Table of estimated Vickers hardness, c-axis lattice thermal conductivity at 300 K, effective electron mass and elastic constant C33 for crystals that contain arsenic

Calculated here with PBEsol in VASP: estimated Vickers hardness, c-axis lattice thermal conductivity at 300 K, effective electron mass and elastic constant C33 of 7 crystals that contain arsenic, one row per crystal.

```
crystal,structure,estimated Vickers hardness (GPa),c-axis lattice thermal conductivity at 300 K (W/(m K)),electron mass (mₑ),C33 (GPa)
AlBSbAs,R3m,8.1,8,0.324,190.4
Al3AsP2,P-4m2,6.6,26,0.300,120.4
Al2AsP,P-4m2,6.4,47,0.291,117.2
AlGa2As2P,I-4m2,6.7,27,0.082,117.2
AlGa2As3,I-4m2,6.3,23,0.054,108.5
Al3Sb2As,I-4m2,4.7,20,0.128,86.3
Al3InSb2As2,P-4m2,4.6,16,0.079,84.4
```

Sorting by elastic constant C33 roughly sorts by effective electron mass as well, with a higher elastic constant C33 usually meaning a larger effective electron mass. Compared with Al3Sb2As, AlGa2As2P has a higher elastic constant C33, 117.2 GPa against 86.3 GPa, and nevertheless a smaller effective electron mass, 0.082 mₑ against 0.128 mₑ. Looking down the effective electron mass column, the values run from 0.054 mₑ for AlGa2As3 to 0.324 mₑ for AlBSbAs.